# Computed change in volume per atom and distance to the site's neighbours for indium-doped crystals

The table lists change in volume per atom and distance to the site's neighbours for 7 indium-doped crystals, all computed with r2SCAN in the unnamed code.

```
crystal     crystal structure                                                              defect  change in volume (%)  mean distance to neighbours (Å)
ZnCu2GeTe4                I-4                                          In-doped, cell of 40 atoms                 0.693                             2.79
AlAu4                    R-3m                                          In-doped, cell of 35 atoms                 1.665                             2.94
CdGeAs2                 I-42d                                          In-doped, cell of 40 atoms                 0.977                             2.67
Li2Ga4PtRh               R-3m  In-doped, +2% biaxial strain in the (0001) plane, cell of 32 atoms                 0.643                             2.90
NiSi                    P2_13                                          In-doped, cell of 32 atoms                 2.472                             2.56
MgZn4O5                   R3m                                          In-doped, cell of 30 atoms                 2.839                             2.10
Al3Cu2                  P-3m1                                          In-doped, cell of 30 atoms                 1.903                             2.60
```

In-doped AlAu4 tops the table in distance to the site's neighbours with 2.94 Å, while In-doped MgZn4O5 sits at the bottom with 2.10 Å. Crystals with a larger distance to the site's neighbours mostly have a smaller change in volume per atom. Compare In-doped AlAu4 and In-doped ZnCu2GeTe4: the distance to the site's neighbours of In-doped AlAu4 is larger (2.94 Å against 2.79 Å), while its change in volume per atom is larger (1.665 % against 0.693 %).